The table gives calculated values for 10 films that contain platinum. It shows the work function and density of states near the Fermi level. We used LDA in GPAW for all of them.

```
crystal          crystal structure                     film  work function (eV)  DOS within 0.2 eV of the Fermi level (states/eV per atom)
PtSn4(001)                    Ccce                   12.7 Å                4.50                                                       0.46
PtMo2Ge(001)                     –  10 Å, Ge at the surface                4.88                                                       0.70
NiPt2IrSi4(100)                  –   7 Å, Ni at the surface                4.95                                                       0.39
PtIrGe2(100)                Pmn2_1                    3.6 Å                4.97                                                       0.68
Mn5Ga3Pt2(110)                   –   9 Å, Pt at the surface                5.15                                                       0.70
AgPtMo2(001)                     –  10 Å, Ag at the surface                5.22                                                       1.08
Ni4PtSi2Ge(100)                  –   9 Å, Pt at the surface                5.29                                                       0.48
PtIrMo2(001)                     –  10 Å, Ir at the surface                5.37                                                       0.82
PtMo(001)                     Pmma                   19.6 Å                5.43                                                       0.77
MnPt3(111)              Cu3Au type                    8.9 Å                5.62                                                       1.11
```

There is a trend in the table. Crystals with a larger work function tend to have a higher density of states near the Fermi level. Ni4PtSi2Ge(100) and PtMo2Ge(001) go against this trend. The work function of Ni4PtSi2Ge(100) is larger (5.29 eV against 4.88 eV). But its density of states near the Fermi level is lower (0.48 states/eV per atom against 0.70 states/eV per atom). The highest density of states near the Fermi level belongs to MnPt3(111), with 1.11 states/eV per atom. The lowest density of states near the Fermi level belongs to NiPt2IrSi4(100), with 0.39 states/eV per atom. The work function of NiPt2IrSi4(100) (4.95 eV) is close to that of PtIrGe2(100) (4.97 eV). The density of states near the Fermi level is not close, though. It is 0.39 states/eV per atom for NiPt2IrSi4(100) and 0.68 states/eV per atom for PtIrGe2(100).